Here we collect 12 crystals that contain phosphorus and list their density, formation energy and density of states near the Fermi level. All values were calculated with PBEsol, using VASP.

```
crystal              density (g/cm³)  formation energy (eV/atom)  DOS within 0.2 eV of the Fermi level (states/eV per atom)
P2TeSe (R-3m)                  5.500                       0.213                                                       0.47
Zn3BiP (Pmm2)                  6.718                       0.085                                                       0.25
K4SnP2 (R-3m)                  2.233                      -0.149                                                       0.83
Ga2SbP (R3m)                   5.016                      -0.180                                                       0.04
Mg4PbAs2P2 (P4/mmm)            3.924                      -0.206                                                       0.63
AlSbPN (R3m)                   4.904                      -0.280                                                       0.23
Ta2NbAs2P (Pm)                10.002                      -0.281                                                       0.43
Ru2P (antifluorite)            9.360                      -0.333                                                       1.22
Zr2PC (P4/mmm)                 6.057                      -0.933                                                       0.32
CaRu2P2 (I4/mmm)               6.447                      -0.975                                                       0.29
Ti2P (P-62m)                   4.892                      -1.155                                                       0.85
SrCaPI (P4/mmm)                3.953                      -1.255                                                       0.14
```

If we sort the table by density, Ta2NbAs2P comes out on top with 10.002 g/cm³ and K4SnP2 at the bottom with 2.233 g/cm³. For this set of crystals, density of states near the Fermi level and density appear to be unrelated.